## Elastic constant C12, transverse speed of sound and density of states near the Fermi level calculated for crystals of two elements

For 12 crystals of two elements we calculated the elastic constant C12, transverse speed of sound and density of states near the Fermi level with AM05, using SIESTA. The results are collected in the table below.

| crystal | structure | C12 (GPa) | transverse speed of sound (km/s) | DOS within 0.2 eV of the Fermi level (states/eV per atom) |
|---|---|---|---|---|
| HfC | rock salt | 106.32 | 3.9 | 0.144 |
| NaPb3 | Cu3Au type | 27.69 | 1.1 | 0.511 |
| CaPd2 | cubic Laves | 89.37 | 2.5 | 0.546 |
| TiN | rock salt | 127.21 | 6.1 | 0.401 |
| SnSb | rock salt | 17.73 | 2.1 | 0.428 |
| AlRh | CsCl type | 160.25 | 3.5 | 0.260 |
| TiO | Pm-3m | 175.34 | 3.5 | 0.832 |
| ZrC | rock salt | 102.67 | 5.1 | 0.154 |
| YAu | CsCl type | 80.62 | 2.0 | 0.598 |
| Cu3Ag | Cu3Au type | 145.92 | 2.3 | 0.276 |
| VN | rock salt | 165.24 | 5.2 | 0.797 |
| LiAg7 | Fm-3m | 87.61 | 2.0 | 0.287 |

Broadly speaking, the elastic constant C12 follows the transverse speed of sound: where one is higher, the other is usually higher. This tendency is not without exceptions. TiN has a higher transverse speed of sound than TiO (6.1 km/s against 3.5 km/s), yet its elastic constant C12 is lower (127.21 GPa against 175.34 GPa).

ZrC and Cu3Ag likewise run against the trend, since ZrC has the higher transverse speed of sound (5.1 km/s against 2.3 km/s) but a lower elastic constant C12 (102.67 GPa against 145.92 GPa). Values of the elastic constant C12 range from 17.73 GPa for SnSb to 175.34 GPa for TiO.